This table holds calculated elastic constant C13 and maximum zone-centre phonon frequency without LO shift for 10 crystals of four elements. I ran the calculations in the unnamed plane-wave code at the HISS level.

```
crystal     structure  C13 (GPa)  max. phonon at Γ, no LO shift (cm⁻¹)
HfZn2SiO6          R3      152.5                                840.59
HfTa2SiC4        P3m1      145.7                                754.59
Ti2SiGeO8       I-4m2      198.4                               1021.90
NaZn2AlTe4      I-42m       34.6                                324.82
Zn2SiSnO6          R3      155.3                                820.74
Zn2AlAgTe4      I-42m       40.9                                323.76
Sr2NiCuSb2      P-6m2       24.9                                205.63
Zn2AlAuTe4      I-42m       44.3                                324.56
Mg2GaAgTe4      I-42m       35.6                                263.30
ZrTa2SiC4        P3m1      143.8                                752.23
```

The maximum zone-centre phonon frequency without LO shift ranges from 205.63 cm⁻¹ for Sr2NiCuSb2 to 1021.90 cm⁻¹ for Ti2SiGeO8. In most pairs of crystals, the one with the higher maximum zone-centre phonon frequency without LO shift also has the higher elastic constant C13. One deviation concerns NaZn2AlTe4 and Zn2AlAgTe4: with 324.82 cm⁻¹ against 323.76 cm⁻¹, NaZn2AlTe4 has the higher maximum zone-centre phonon frequency without LO shift, yet its elastic constant C13, 34.6 GPa, is lower than the 40.9 GPa of Zn2AlAgTe4. I split the table into the 5 crystals that contain silicon and the others. The mean maximum zone-centre phonon frequency without LO shift is 838.01 cm⁻¹ for the first group and 288.41 cm⁻¹ for the second.